The table below lists 18 crystals of space group C2/m with their formation energy, volume per atom and density, all of them calculated with PBEsol in the unnamed plane-wave code.

| crystal | formation energy (eV/atom) | volume per atom (Å³) | density (g/cm³) |
|---|---|---|---|
| Ti3CrN4 | -1.576 | 9.0 | 5.8 |
| YGa4N5 | -0.450 | 10.5 | 6.9 |
| LuScNi4O8 | -1.753 | 10.7 | 6.4 |
| CoNi2Ru | 0.127 | 11.2 | 10.3 |
| TaCo5 | -0.084 | 11.3 | 11.6 |
| YScN2 | -1.895 | 12.8 | 5.3 |
| Ni2AsP | -0.420 | 13.0 | 7.1 |
| SrHfC4 | 0.030 | 13.4 | 6.5 |
| CoPd2Rh | 0.117 | 13.5 | 11.5 |
| RuGe | -0.124 | 15.0 | 9.6 |
| ReW7 | 0.023 | 15.6 | 19.7 |
| Mn2ZnS3 | -0.470 | 15.7 | 4.8 |
| LiAu7O4 | -0.138 | 16.4 | 12.2 |
| Sc2S3 | -1.929 | 20.6 | 3.0 |
| Ba6NO3F2 | -2.372 | 21.1 | 6.1 |
| Ga2HgSe2 | -0.389 | 26.3 | 6.3 |
| Y2Si2Se7 | -0.892 | 27.3 | 4.3 |
| Cs3LaLu2S6 | -1.870 | 28.3 | 5.3 |

ReW7 comes out with the highest density in the table, 19.7 g/cm³, while Sc2S3 has the lowest, 3.0 g/cm³. Looking across the table, a higher formation energy tends to come with a higher density. Compare Y2Si2Se7 with Ba6NO3F2. The formation energy is higher for Y2Si2Se7 (-0.892 eV/atom against -2.372 eV/atom), but the density of Y2Si2Se7 is lower (4.3 g/cm³ against 6.1 g/cm³). Of the crystals here, 3 contain sulfur. Their mean density is 4.4 g/cm³, against 8.6 g/cm³ for the others.

Keep in mind that the calculations say nothing about whether each crystal can be made, and some of these exist only on paper.